For 13 crystals that contain strontium, the volume per atom, elastic constant C12, elastic constant C13 and transverse speed of sound shown below come from calculations with PET-OMat-S, run in UPET 0.3.1.

```
crystal,volume per atom (Å³),C12 (GPa),C13 (GPa),transverse speed of sound (km/s)
SrCa2As2 (P-3m1),31.1,29,25,2.465
SrAg2Se2 (P-3m1),25.3,38,33,1.532
SrLiAs (P-6m2),24.5,21,10,2.537
SrSi2 (CdI2 type),23.6,41,24,3.375
SrZn3Ga (I4mm),20.9,14,42,1.851
SrRhGe3 (I4mm),20.6,65,62,2.043
SrZnPdGe2 (I-4m2),20.3,26,55,2.097
Sr3GaN3 (P6_3/m),19.6,28,40,2.881
Sr3AlN3 (P6_3/m),19.6,24,42,2.908
Sr2TiNbO6 (P4/mmm),13.0,91,92,4.164
Sr2NbAlO6 (P4/mmm),12.5,87,96,4.492
SrFe2PbO6 (P4/mmm),12.0,85,86,3.324
Sr2MnCrO6 (P4/mmm),11.6,98,104,3.919
```

Sr2NbAlO6 tops the list for transverse speed of sound with 4.492 km/s, while SrAg2Se2 comes last with 1.532 km/s. By and large, the larger the volume per atom, the lower the transverse speed of sound. SrCa2As2 and SrZn3Ga go against this tendency. SrCa2As2 has the larger volume per atom (31.1 Å³ against 20.9 Å³), yet its transverse speed of sound is higher than that of SrZn3Ga: 2.465 km/s compared with 1.851 km/s. SrLiAs and SrRhGe3 break the pattern too: SrLiAs has the larger volume per atom of the two (24.5 Å³ against 20.6 Å³), yet its transverse speed of sound of 2.537 km/s is higher than the 2.043 km/s of SrRhGe3. Split the table in two. The 4 crystals that contain oxygen average 3.975 km/s in transverse speed of sound, the remainder 2.410 km/s.